Calculated values of the change in volume per atom, maximum gap near the Fermi level and substitution energy are reported here for 6 point defects in crystals that contain germanium. All calculations were carried out in Quantum ESPRESSO at the rev-vdW-DF2 level.

```
crystal     crystal structure                      defect  change in volume (%)  max. gap near the Fermi level (eV)  substitution energy (eV)
GeSb2S4                   R3m  Pb-doped, cell of 28 atoms                 −0.16                                 0.2                    −0.531
GeSb2Te4                  R3m  Au-doped, cell of 28 atoms                 −1.99                                 0.2                     0.517
Ge2As2Te5               P-3m1  Br-doped, cell of 36 atoms                 −0.28                                 0.3                    −0.446
GeSb2Te2S2                R3m  Pb-doped, cell of 28 atoms                  0.26                                 0.4                    −0.430
Sc2Ge2Te5               P-3m1  Sb-doped, cell of 36 atoms                 −0.76                                 0.5                     0.657
Sc2Ge2S5                P-3m1  Mg-doped, cell of 36 atoms                 −0.09                                 1.0                     2.454
```

Of all entries, Mg-doped Sc2Ge2S5 has the highest substitution energy, at 2.454 eV, while Pb-doped GeSb2S4 has the lowest, at −0.531 eV. A tendency is seen for the substitution energy to rise with the maximum gap near the Fermi level: a larger maximum gap near the Fermi level mostly goes with a higher substitution energy. Against the trend, a larger maximum gap near the Fermi level is found for Br-doped Ge2As2Te5 than for Au-doped GeSb2Te4 (0.3 eV and 0.2 eV), whereas the substitution energy of Br-doped Ge2As2Te5 is lower: −0.446 eV, compared with 0.517 eV. Among the crystals, 3 contain antimony. Their mean substitution energy is −0.148 eV, against 0.888 eV for the remainder.

The energies listed are those of neutral defects, with the atoms added or removed taken from or given to the pure elements.